**Computed band gaps of crystals that contain gallium**

For 6 crystals that contain gallium, we calculated the band gaps with PBE+D3(BJ), using GPAW with local orbitals. The results are collected in the table. The crystal structures were relaxed beforehand with PBEsol, a different method from the one used for these calculations. Unlike the other columns, the mean atomic mass comes straight from the formula and not from the calculations.

```
crystal    structure  mean atomic mass (u)  band gap (eV)
AlGaTlSb3       P3m1                   111           0.00
AlGaInSb3       P3m1                    96           0.00
GaBP2           P3m1                    36           0.42
GaIn3P4         Pmm2                    67           0.85
Al3GaO6           R3                    25           4.77
Al3GaO6          R-3                    25           4.79
```

If you compare the band gap and the mean atomic mass column, you will see that a larger band gap mostly goes with a lower mean atomic mass. GaIn3P4 and GaBP2 go against this tendency. The band gap is 0.85 eV for GaIn3P4 and 0.42 eV for GaBP2, so it is larger for GaIn3P4, but the mean atomic mass of GaIn3P4 is higher: 67 u compared with 36 u.